This table brings together the effective electron mass and density of 12 crystals of space group P4/mmm that contain oxygen. The numbers come from calculations with r2SCAN in VASP 6.6.1. Unlike the other columns, the mean atomic mass is taken straight from the formula.

| crystal | electron mass (mₑ) | mean atomic mass (u) | density (g/cm³) |
|---|---|---|---|
| BaPbO2 | 0.205 | 94.13 | 7.990 |
| Ba3ZrHf2O9 | 0.544 | 66.95 | 7.623 |
| Ba2HfTiO6 | 0.736 | 59.70 | 7.269 |
| CaSn2PbO6 | 0.271 | 58.07 | 7.249 |
| ScTaSn2O6 | 0.261 | 55.93 | 6.976 |
| NaLaSn2O6 | 0.246 | 49.53 | 6.220 |
| Ca2ZrHfO6 | 0.527 | 44.59 | 5.404 |
| CsNb2InO7 | 0.741 | 49.59 | 5.399 |
| BaCaZr2O6 | 0.521 | 45.59 | 5.259 |
| LaMgNO | 0.257 | 48.31 | 5.239 |
| SrCaTi2O6 | 0.595 | 31.94 | 4.520 |
| CaTiAl2O6 | 0.963 | 23.79 | 4.151 |

Crystals with a higher mean atomic mass mostly have a higher density as well, though the trend is not strict. An exception to this trend shows up with LaMgNO and Ca2ZrHfO6. Although LaMgNO has the higher mean atomic mass of the two (48.31 u against 44.59 u), its density is lower, at 5.239 g/cm³ against 5.404 g/cm³. Why is LaMgNO less dense than Ca2ZrHfO6 when its atoms are heavier? Each atom takes up more room (15.310 Å³ against 13.700 Å³), and that outweighs the extra mass. BaPbO2 stands out with the highest density in the table (7.990 g/cm³), and CaTiAl2O6 has the lowest density (4.151 g/cm³). For the 4 entries that contain barium, the mean density comes to 7.035 g/cm³, while the remaining crystals average 5.645 g/cm³.